We use VASP with LAK to calculate the effective electron mass, ionisation energy and effective hole mass of 10 single layers. The table shows the results.

```
crystal   electron mass (mₑ)  ionisation energy (eV)  hole mass (mₑ)
BiSb5Te9               0.110                     5.1           0.499
SrBiS2F                0.136                     5.4           0.138
SrBiSe2F               0.141                     5.5           0.127
SrBiO2F                0.223                     4.8           0.523
W3MoTe8                0.344                     4.8           0.430
W3MoS8                 0.346                     5.9           2.279
W3MoSe8                0.374                     5.4           0.459
HfSe2                  0.403                     6.1           0.220
W3MoO8                 0.417                     6.8           0.793
MoO3                   0.825                     8.9           1.234
```

- As a rule, the table shows a larger effective electron mass for crystals whose ionisation energy is higher.
- The trend breaks for SrBiS2F and W3MoTe8. Although the ionisation energy of SrBiS2F is higher (5.4 eV, compared with 4.8 eV for W3MoTe8), the effective electron mass of SrBiS2F is smaller (0.136 mₑ, compared with 0.344 mₑ).
- Taking the 3 crystals that contain oxygen as one group, we obtain a mean ionisation energy of 6.8 eV. The other crystals give 5.5 eV.